Calculated bulk modulus, maximum zone-centre phonon frequency without LO shift and Young's modulus of crystals of space group R-3

The following values of bulk modulus, maximum zone-centre phonon frequency without LO shift and Young's modulus were computed for 19 crystals of space group R-3. All calculations were performed with MACE-MPA-0 in MACE.

| crystal | bulk modulus (GPa) | max. phonon at Γ, no LO shift (cm⁻¹) | Young's modulus (GPa) |
|---|---|---|---|
| MgHgC2O6 | 96.91 | 1356.19 | 73.6 |
| MgZrB2O6 | 131.01 | 1179.38 | 183.5 |
| HfCdB2O6 | 125.03 | 1166.92 | 147.3 |
| GePbB2O6 | 119.71 | 1162.71 | 140.9 |
| ZrMnB2O6 | 139.05 | 1145.80 | 168.4 |
| CaLi2Si2O6 | 35.91 | 1034.51 | 34.1 |
| Li2NbOsN6 | 67.43 | 814.10 | 101.8 |
| TaAg2AsO6 | 181.04 | 760.84 | 209.3 |
| Na2NbBiO6 | 117.78 | 760.56 | 129.7 |
| LiNbO3 | 74.92 | 720.72 | 81.4 |
| Sc3InO6 | 164.18 | 667.04 | 196.9 |
| ZrCoO3 | 157.43 | 619.35 | 154.2 |
| La2AlRuO6 | 174.71 | 614.08 | 145.9 |
| MgSnO3 | 147.38 | 607.99 | 191.7 |
| Hf8O13 | 153.33 | 598.08 | 92.8 |
| YScO3 | 150.04 | 583.30 | 180.4 |
| Ir3RuO8 | 264.48 | 558.24 | 309.3 |
| ZnGeSe3 | 27.33 | 219.71 | 24.5 |
| La2CoNiSe6 | 72.65 | 166.80 | 49.3 |

When the maximum zone-centre phonon frequency without LO shift is compared with the bulk modulus, no consistent pattern is found for these crystals. Of the crystals listed, MgHgC2O6 has the highest maximum zone-centre phonon frequency without LO shift (1356.19 cm⁻¹), while La2CoNiSe6 has the lowest maximum zone-centre phonon frequency without LO shift (166.80 cm⁻¹).